Using PET-MAD-S 1.6 in UPET, we calculated the formation energy, lattice parameter a and lattice parameter b of 7 crystals of space group C222_1 that contain arsenic, and the results are listed below.

```
crystal,formation energy (eV/atom),a (Å),b (Å)
In3As2P,-0.3765,6.04,18.0989
AlGa2Sb2As,-0.3202,6.00,17.9269
In3AsP2,-0.3753,5.97,17.9216
AlGaInAs3,-0.4634,5.80,17.5633
Al3AsP2,-0.6917,5.55,16.6230
AlGa2AsP2,-0.5537,5.53,16.5913
AlGa2AsN2,-0.5040,4.89,14.3573
```

At the top end of the lattice parameter a range sits In3As2P with 6.04 Å, and at the bottom end sits AlGa2AsN2 with 4.89 Å. If you sort by lattice parameter b or by lattice parameter a, you get the same list of crystals from top to bottom. The 3 crystals that contain indium have a mean lattice parameter a of 5.94 Å. The rest average 5.49 Å.